## Crystals of three elements: calculated mean nearest-neighbour distance, minimum direct gap and formation energy

The table below lists the mean nearest-neighbour distance, minimum direct gap and formation energy of 13 crystals of three elements, calculated at the RPBE level with SIESTA 5.4.2. Unlike the other columns, the mean atomic mass was obtained from the formula rather than from the calculations.

| crystal | structure | mean nearest-neighbour distance (Å) | minimum direct gap (eV) | formation energy (eV/atom) | mean atomic mass (u) |
|---|---|---|---|---|---|
| ZrHfO4 | P2_12_12 | 2.06 | 4.248 | −3.32 | 55.62 |
| LiTaO3 | R3c | 1.97 | 3.682 | −2.64 | 47.18 |
| Ti3GeO8 | P3 | 1.81 | 3.567 | −2.59 | 28.69 |
| Ba2Br2O | Cmmm | 2.99 | 3.286 | −2.43 | 90.09 |
| TiWO5 | Pmn2_1 | 1.81 | 2.095 | −2.37 | 44.53 |
| Hf2SN2 | P6_3/mmc | 2.27 | 2.006 | −1.81 | 83.41 |
| TiWO5 | Pm | 1.87 | 1.656 | −2.41 | 44.53 |
| Mg2PbSe3 | P-3m1 | 2.88 | 1.391 | −1.03 | 82.12 |
| Mg2HgS3 | P6_3mc | 2.52 | 1.390 | −1.13 | 57.56 |
| MgSiN2 | P3m1 | 1.81 | 1.263 | −0.76 | 20.10 |
| ZrSi3C4 | R3m | 1.95 | 1.104 | −0.08 | 27.94 |
| Ta3SbO10 | Pmm2 | 1.96 | 1.101 | −2.22 | 58.90 |
| Al2SbP | P3m1 | 2.49 | 0.245 | −0.33 | 51.67 |

The formation energy is highest for ZrSi3C4 (−0.08 eV/atom) and lowest for ZrHfO4 (−3.32 eV/atom). The minimum direct gap tends to decrease as the formation energy increases, so that crystals whose formation energy is higher mostly show a smaller minimum direct gap. Not all pairs follow the trend. For Mg2PbSe3, the formation energy is higher than for Ta3SbO10 (−1.03 eV/atom against −2.22 eV/atom), while the minimum direct gap of Mg2PbSe3 (1.391 eV) is larger than that of Ta3SbO10 (1.101 eV). For the 7 crystals that contain oxygen, the mean formation energy amounts to −2.57 eV/atom, whereas the other crystals have a mean of −0.86 eV/atom.